## The outward shift of the neighbours, maximum shift of a host atom and maximum gap near the Fermi level of point defects in crystals that contain iodine

GPAW 26.7.0 was used to compute the outward shift of the neighbours, maximum shift of a host atom and maximum gap near the Fermi level of 6 point defects in crystals that contain iodine with PBE+D3(BJ). The table collects the results.

| crystal | crystal structure | defect | mean outward shift of neighbours (Å) | max. shift of a host atom (Å) | max. gap near the Fermi level (eV) |
|---|---|---|---|---|---|
| Sn2I3Br | P3m1 | I-on-Br antisite, cell of 24 atoms | 0.068 | 0.111 | 1.66 |
| PbI2 | CdI2 type | Pb vacancy, −0.75% biaxial strain in the (0001) plane, cell of 26 atoms | -0.047 | 0.126 | 2.26 |
| MgPb3I8 | P2/m | Pb vacancy (site 2 of 2), cell of 23 atoms | -0.003 | 0.154 | 2.58 |
| NbSbI4Cl4 | Imm2 | Nb-on-I antisite (1-fold site), cell of 30 atoms | 0.352 | 1.843 | 0.27 |
| BiSI | Pnma | Bi-on-S antisite, cell of 24 atoms | 0.120 | 0.298 | 0.72 |
| BiSeI | Pnma | I vacancy, cell of 23 atoms | -0.103 | 0.171 | 1.04 |

The maximum shift of a host atom ranges from 0.111 Å for the I-on-Br antisite in Sn2I3Br up to 1.843 Å for the Nb-on-I antisite in NbSbI4Cl4. In most cases, the crystal with the larger maximum gap near the Fermi level has the smaller maximum shift of a host atom. The tendency does not hold for the Pb vacancy in MgPb3I8 and the I-on-Br antisite in Sn2I3Br. With 2.58 eV against 1.66 eV, the Pb vacancy in MgPb3I8 has the larger maximum gap near the Fermi level, but with 0.154 Å against 0.111 Å, its maximum shift of a host atom is larger.